A table of films with (010) faces with work function and density of states near the Fermi level

The work function and density of states near the Fermi level below are computed values. We got them with WC in Quantum ESPRESSO, for 14 films with (010) faces. The geometries here were relaxed with PBEsol first. These calculations used them as they were.

```
crystal,crystal structure,film,work function (eV),DOS within 0.2 eV of the Fermi level (states/eV per atom)
Hf2NiCu(010),Amm2,9.7 Å,3.8,1.0
TaNb3Ru4(010),–,"12 Å, Nb at the surface",4.5,0.9
TiSiGe(010),–,"9 Å, Ge at the surface",3.8,0.9
Co2NF(010),C2/m,8.5 Å,5.5,0.9
TaNb2Ru4W(010),–,"12 Å, W at the surface",4.8,0.8
Ta2WMo(010),Immm,9.2 Å,4.8,0.8
Ba2SiGe(010),Amm2,10.0 Å,2.7,0.8
Ti2PdSi2Ge(010),–,"9 Å, Pd at the surface",4.3,0.7
Al4RuMo(010),Cmmm,16.9 Å,3.8,0.6
MgScGe2(010),Amm2,8.1 Å,4.1,0.6
FeB4(010),Pnnm,5.3 Å,5.9,0.4
PtGe(010),–,"7 Å, Pt at the surface",4.8,0.4
ZrTiN2(010),Pmmn,8.8 Å,2.5,0.4
PdPtGe2(010),–,"7 Å, Pd at the surface",4.6,0.4
```

In this set of crystals, the work function and the density of states near the Fermi level don't show a clear connection. The work function runs from 2.5 eV for ZrTiN2(010) up to 5.9 eV for FeB4(010). Average the work function over the 3 crystals that contain titanium. You get 3.5 eV. Over the rest, 4.5 eV.